### Calculated formation energy, volume per atom and density of states near the Fermi level of crystals of space group R-3m that contain carbon

Below are 10 crystals of space group R-3m that contain carbon. The formation energy, volume per atom and density of states near the Fermi level shown for them are rev-vdW-DF2 results from CP2K.

```
crystal    formation energy (eV/atom)  volume per atom (Å³)  DOS within 0.2 eV of the Fermi level (states/eV per atom)
V2WMo2C5                       -0.163                 9.871                                                      0.510
Nb2V2WC5                       -0.421                10.207                                                      0.525
Ta2V2WC5                       -0.485                10.115                                                      0.507
Ti2V2WC5                       -0.652                 9.668                                                      0.357
Hf2V2WC5                       -0.655                10.533                                                      0.326
Zr2Nb2CN3                      -1.387                11.561                                                      0.361
Zr2CN                          -1.563                12.468                                                      0.257
Hf2CN                          -1.691                11.862                                                      0.223
Zr2Ti2CN3                      -1.713                10.983                                                      0.343
Zr2Hf2CN3                      -1.837                11.966                                                      0.298
```

The density of states near the Fermi level and the formation energy tend to move together. A higher density of states near the Fermi level usually comes with a higher formation energy. There can be exceptions. Not every pair follows this. For Zr2Ti2CN3, the density of states near the Fermi level is 0.343 states/eV per atom, above the 0.257 states/eV per atom of Zr2CN. But the formation energy of Zr2Ti2CN3 is -1.713 eV/atom, which is lower than the -1.563 eV/atom of Zr2CN.

The same thing happens with Zr2Hf2CN3 and Hf2CN. Zr2Hf2CN3 has a density of states near the Fermi level of 0.298 states/eV per atom, and Hf2CN has 0.223 states/eV per atom. That gives Zr2Hf2CN3 the higher density of states near the Fermi level. But in formation energy it is -1.837 eV/atom against -1.691 eV/atom, so Zr2Hf2CN3's formation energy is lower. The density of states near the Fermi level of Ti2V2WC5 is 0.357 states/eV per atom. That of Zr2Nb2CN3 is 0.361 states/eV per atom, nearly the same. But their formation energy values, -0.652 eV/atom and -1.387 eV/atom, are clearly apart. 5 of the crystals contain vanadium. Their average formation energy comes to -0.475 eV/atom. The other crystals average -1.638 eV/atom.